Below are 10 films that contain selenium, each with its ionisation energy, electron affinity and band gap as calculated with PW91 in GPAW 26.7.0. The geometries come from an earlier relaxation with PBEsol, not from the method used for the values.

| crystal | crystal structure | film | ionisation energy (eV) | electron affinity (eV) | band gap (eV) |
|---|---|---|---|---|---|
| PbSe(001) | rock salt | 15.3 Å | 4.41 | 3.80 | 0.61 |
| Pb2SeS(110) | P4/mmm | 9.0 Å | 4.33 | 3.72 | 0.61 |
| Sc2GeTe3Se(100) | Imm2 | 5.7 Å | 4.86 | 4.13 | 0.73 |
| ZnCdHgSe3(11-20) | P3m1 | 6.3 Å | 5.56 | 4.26 | 1.30 |
| Bi2SeO2(101) | I4/mmm | 11.1 Å | 4.39 | 3.04 | 1.34 |
| Hf3Se2O4(101) | – | 9 Å, Se at the surface | 5.86 | 4.47 | 1.39 |
| Zn6Te5Se(100) | C2 | 19.1 Å | 5.19 | 3.67 | 1.52 |
| Zn2TeSe(11-20) | P3m1 | 8.3 Å | 5.53 | 3.50 | 2.03 |
| Zn2SeS(11-20) | R3m | 5.8 Å | 5.85 | 3.65 | 2.20 |
| ZnHgSeS(11-20) | P3m1 | 4.0 Å | 5.90 | 3.61 | 2.29 |

Crystals with a larger band gap mostly have a higher ionisation energy too. Sc2GeTe3Se(100) and Bi2SeO2(101) are one counterexample. The band gap of Bi2SeO2(101) (1.34 eV) is larger than that of Sc2GeTe3Se(100) (0.73 eV), but the ionisation energy of Bi2SeO2(101) (4.39 eV) is lower than that of Sc2GeTe3Se(100) (4.86 eV).

The ionisation energy ranges from 4.33 eV for Pb2SeS(110) up to 5.90 eV for ZnHgSeS(11-20). Mean ionisation energy: 5.61 eV for the 5 crystals that contain zinc, 4.77 eV for all others.